Crystals of space group P4/mmm, calculated formation energy, volume per atom and density

Each row gives formation energy, volume per atom and density for one of 7 crystals of space group P4/mmm. The numbers were calculated with r2SCAN, using the unnamed code.

| crystal | formation energy (eV/atom) | volume per atom (Å³) | density (g/cm³) |
|---|---|---|---|
| CoNiPt4 | -0.141 | 13.95 | 17.8 |
| ZrVSi2 | -0.210 | 17.22 | 4.8 |
| TaRu3Si2 | -0.585 | 13.43 | 11.1 |
| TiTa2VC4 | -0.789 | 10.41 | 10.1 |
| ZnCdO2 | -1.276 | 11.57 | 7.5 |
| ZrHfCd2O6 | -2.407 | 13.64 | 7.2 |
| HfTa3O8 | -2.810 | 10.37 | 11.3 |

The volume per atom tends to follow the formation energy. Higher values of one mostly come with higher values of the other. TiTa2VC4 and ZrHfCd2O6 go against this tendency. TiTa2VC4 has the higher formation energy (-0.789 eV/atom against -2.407 eV/atom), but its volume per atom is smaller (10.41 Å³ against 13.64 Å³).